Table of formation energy, density and lattice parameter a for crystals of space group P-6m2 that contain tellurium

The table lists formation energy, density and lattice parameter a for 12 crystals of space group P-6m2 that contain tellurium. All values were calculated with r2SCAN+D3(BJ) in GPAW.

```
crystal     formation energy (eV/atom)  density (g/cm³)  a (Å)
InTe                             -0.45              5.7  4.304
ZnSnTeSe                         -0.23              4.8  4.185
AlInTe2                          -0.43              4.9  4.183
GaInTe2                          -0.43              5.6  4.181
In2TeSe                          -0.54              5.6  4.160
Al2TeSe                          -0.59              3.9  3.917
ScNbTe2Se2                       -0.91              5.9  3.791
NbAlTe2Se2                       -0.48              6.2  3.642
TaTeS                            -0.79              8.3  3.466
ReWTe2S2                         -0.24              8.9  3.390
ReMoTe2S2                        -0.35              7.8  3.387
WTeS                             -0.47              8.9  3.331
```

The lattice parameter a is largest for InTe (4.304 Å) and smallest for WTeS (3.331 Å). Most pairs of crystals follow one pattern. The one with the larger lattice parameter a has the lower density. An exception is InTe. It has a larger lattice parameter a than Al2TeSe (4.304 Å and 3.917 Å), yet a higher density (5.7 g/cm³ and 3.9 g/cm³). Crystals that contain sulfur, 4 of them, have a mean lattice parameter a of 3.393 Å. The remaining ones have a mean of 4.045 Å.